We consider 11 crystals of four elements. Their effective hole mass, band gap and effective electron mass were calculated at the PBEsol+D3(BJ) level with SIESTA 5.4.2 and are listed in the table. Relaxation of the crystal structures had been carried out earlier, with PBEsol. The column for the mean atomic mass is derived from the formula rather than from the calculations. Measured band gaps are usually larger than those calculated with PBEsol+D3(BJ).

```
crystal      structure  mean atomic mass (u)  hole mass (mₑ)  band gap (eV)  electron mass (mₑ)
AlGaInAs3           P1                    73           0.115          0.715                0.05
Zn3Cd4HgTe8         C2                   117           0.144          0.731                0.06
Al3Ga2InAs6         P1                    65           0.156          1.081                0.07
MgZnCd3Te5         R3m                   106           0.207          0.995                0.09
Al2GaSbP2        I-4m2                    51           0.229          0.913                0.33
GaBSbP            P3m1                    58           0.236          0.637                0.32
AlGa2InP4           Pm                    51           0.237          1.240                0.16
Al2GaP2N         I-4m2                    33           0.254          0.339                0.12
BaLaBiH8            C2                    45           0.368          0.821                0.58
Mg2SiSnN4          I-4                    31           1.054          2.243                0.26
Mg2Al3InO8          Cm                    27           3.464          2.949                0.34
```

The values of the effective hole mass span a range between AlGaInAs3, at 0.115 mₑ, and Mg2Al3InO8, at 3.464 mₑ. Crystals with a larger effective hole mass tend to have a lower mean atomic mass, although the trend is not strict. Compared with AlGaInAs3, Zn3Cd4HgTe8 has a larger effective hole mass (0.144 mₑ versus 0.115 mₑ) but a mean atomic mass that is higher (117 u versus 73 u), contrary to the general tendency.